**Crystals of space group I4/mmm that contain oxygen: band gaps**

For 19 crystals of space group I4/mmm that contain oxygen, band gaps were calculated with HSE06@PBE using GPAW. The results are given below. All structures were first relaxed with PBE and then used as input. The mean atomic mass follows directly from the composition and is not a calculation result.

```
crystal        mean atomic mass (u)  band gap (eV)
Zr2N2O                           45          2.856
GeO2                             35          4.526
Li2MgNb2O7                       28          3.444
Mg2SiO4                          20          5.265
Nb2O5                            38          2.898
Cs2HgO2                         100          3.614
Ba4Sb2O                         116          1.215
Ba2GeO4                          59          3.641
TaNbAl2Pb4O12                    67          2.738
BaO2                             56          3.976
SiPb2O4                          72          2.472
Sr2SnO4                          51          4.146
Sr4Bi2O                         112          1.569
Ba2Hf2SO5                        74          3.457
Ba2ZrO4                          61          4.968
Sr4Sb2O                          87          1.692
Ca2SiO4                          25          6.403
Ba2SrCaZr4O12                    48          5.063
SnPb2O4                          85          3.158
```

- Of all entries, Ca2SiO4 shows the largest band gap (6.403 eV) and Ba4Sb2O the smallest (1.215 eV).
- The data show a tendency for mean atomic mass to decrease as band gap increases: entries with a larger band gap mostly have a lower mean atomic mass.
- The tendency does not hold for Ba2ZrO4 compared with Li2MgNb2O7. With band gap values of 4.968 eV and 3.444 eV, their mean atomic masses are 61 u and 28 u, so the mean atomic mass of Ba2ZrO4 is higher.
- With almost equal band gap values, 3.614 eV for Cs2HgO2 and 3.641 eV for Ba2GeO4, the two differ clearly in mean atomic mass: 100 u against 59 u.
- The mean band gap is 4.713 eV among the 3 crystals that contain silicon and 3.310 eV among the rest.